### Crystals that contain strontium: densities

VASP calculations at the PBE level gave the densities of 19 crystals that contain strontium shown in the table. Unlike the other columns, the mean atomic mass is not calculated but taken from the formula.

```
crystal,mean atomic mass (u),density (g/cm³)
Sr3Ti2O3 (P6/mmm),50.8,3.12
Sr3Ru (Cu3Au type),91.0,4.62
Sr3Ag (Cu3Au type),92.7,3.72
SrMg6Mo (P4/mmm),41.2,2.92
Sr3Ti2O3 (P-62m),50.8,3.64
Sr3Si (P4/mmm),72.7,3.45
NaSr2Sn3 (R-3m),92.4,5.01
NaSrBr3 (cubic perovskite),70.1,2.74
Sr4TmSi (R-3m),91.2,3.61
SrTe7 (R-3m),122.6,5.04
SrHf2O5 (Cmmm),65.6,7.82
KSrBr3 (cubic perovskite),73.3,2.84
SrRh6 (Pm-3m),100.7,5.93
Sr3Ta2O (P6/mmm),106.8,3.81
SrTa (P4/mmm),134.3,8.68
Sr3HfBi (P1),130.1,5.46
SrTi2O4 (F-43m),35.3,3.61
SrTl (CsCl type),146.0,6.96
SrAgI3 (P4/mmm),115.2,4.68
```

For most crystals in the table, a higher density corresponds to a higher mean atomic mass. The trend is broken by SrHf2O5 and Sr3Ta2O. With 7.82 g/cm³, SrHf2O5 has a higher density than Sr3Ta2O with 3.81 g/cm³, but the mean atomic mass of SrHf2O5 (65.6 u) is lower than that of Sr3Ta2O (106.8 u). Each atom in Sr3Ta2O takes up 46.54 Å³, compared with 13.92 Å³ in SrHf2O5. This is why Sr3Ta2O has the lower density despite its heavier atoms. The highest density in the table is that of SrTa, 8.68 g/cm³, and the lowest is that of NaSrBr3, 2.74 g/cm³.